# Calculated Debye temperature, formation energy and Poisson's ratio of crystals that contain phosphorus

Calculations with SevenNet-l3i5 in SevenNet 0.13.0 give the Debye temperature, formation energy and Poisson's ratio for the 7 crystals that contain phosphorus in the table below. The mean atomic mass is fixed by the composition, so it is given here without any calculation.

```json
[
  {"crystal": "BP", "structure": "zinc blende", "mean atomic mass (u)": 21, "elastic Debye temperature (K)": 630.66, "formation energy (eV/atom)": -0.424, "Poisson's ratio": 0.325},
  {"crystal": "Mo3As2P", "structure": "R32", "mean atomic mass (u)": 78, "elastic Debye temperature (K)": 359.90, "formation energy (eV/atom)": -0.359, "Poisson's ratio": 0.337},
  {"crystal": "Ta2BP", "structure": "R-3m", "mean atomic mass (u)": 101, "elastic Debye temperature (K)": 333.93, "formation energy (eV/atom)": -0.718, "Poisson's ratio": 0.340},
  {"crystal": "ZnP4", "structure": "P2_1/c", "mean atomic mass (u)": 38, "elastic Debye temperature (K)": 318.97, "formation energy (eV/atom)": -0.116, "Poisson's ratio": 0.347},
  {"crystal": "ScGaP2O8", "structure": "P-4", "mean atomic mass (u)": 25, "elastic Debye temperature (K)": 307.61, "formation energy (eV/atom)": -2.470, "Poisson's ratio": 0.198},
  {"crystal": "Fe2BiP", "structure": "P-6m2", "mean atomic mass (u)": 88, "elastic Debye temperature (K)": 240.20, "formation energy (eV/atom)": -0.054, "Poisson's ratio": 0.366},
  {"crystal": "In5Sb2As2P", "structure": "Imm2", "mean atomic mass (u)": 100, "elastic Debye temperature (K)": 200.97, "formation energy (eV/atom)": -0.180, "Poisson's ratio": 0.308}
]
```

On the whole, the Poisson's ratio is higher where the formation energy is higher, although this is a tendency and not a strict rule. One exception: In5Sb2As2P has a higher formation energy than Ta2BP (−0.180 eV/atom against −0.718 eV/atom), while its Poisson's ratio is lower (0.308 against 0.340). Of all the crystals in the table, Fe2BiP has the highest Poisson's ratio, 0.366, and ScGaP2O8 the lowest, 0.198.